Results for crystals that contain sulfur: minimum direct gaps

The following table gives the minimum direct gaps for 8 crystals that contain sulfur. The values are results of HSE06@PBE calculations run in GPAW 26.7.0. The crystal structures had been relaxed with PBE+D3(BJ) beforehand. The column for mean atomic mass requires no calculation, since it is determined by the chemical formula.

| crystal | mean atomic mass (u) | minimum direct gap (eV) |
|---|---|---|
| Al6Se5S (Cm) | 49.1 | 2.26 |
| AlAsSe2S2 (P-4) | 54.0 | 1.96 |
| Mo2SeS3 (P2_1/m) | 61.2 | 1.77 |
| GaInS2 (Pm) | 62.2 | 1.80 |
| ZrPtS4 (P2/c) | 69.1 | 1.59 |
| SrBiS2F (P4/nmm) | 75.9 | 1.25 |
| GaTlS2 (P3m1) | 84.6 | 0.96 |
| MgPbSeS (P3m1) | 85.6 | 0.62 |

Crystals with a larger minimum direct gap tend to have a lower mean atomic mass, although the relation is not strict. A counterexample is provided by GaInS2 and Mo2SeS3. The former has the larger minimum direct gap, 1.80 eV as opposed to 1.77 eV, but the higher mean atomic mass, 62.2 u as opposed to 61.2 u. Among the entries, Al6Se5S has the largest minimum direct gap, at 2.26 eV, and MgPbSeS has the smallest minimum direct gap, at 0.62 eV.